Crystals of space group P4mm: band gaps

We report the band gaps of 8 crystals of space group P4mm. The values were obtained from MS2 calculations in VASP. The crystal structures had been relaxed beforehand with a different method, PBEsol. The calculations do not provide the mean atomic mass. It is obtained from the formula of each crystal.

```
crystal     band gap (eV)  mean atomic mass (u)
Ca2ZrTiO6            3.39                 31.52
Sr2ZrTiO6            2.94                 41.03
Ba2ZrTiO6            2.74                 50.97
ZrTiPb2O6            2.46                 64.95
BaHfCl2O2            2.24                 69.79
CaSc2Sn2             0.20                 73.48
LaCeFe2Ge2           0.00                 89.33
Al3CuPtIr            0.00                 88.63
```

The series Ca2ZrTiO6 3.39 eV, Sr2ZrTiO6 2.94 eV, Ba2ZrTiO6 2.74 eV replaces one element by the next one down its group. The band gap falls with each replacement. There is a tendency for the band gap to be smaller where the mean atomic mass is higher. Averaged over the 5 crystals that contain oxygen, the band gap is 2.75 eV, against 0.07 eV for the rest. Not all crystals considered here are necessarily possible to make. Some exist only on paper, and calculations of this kind do not decide the question.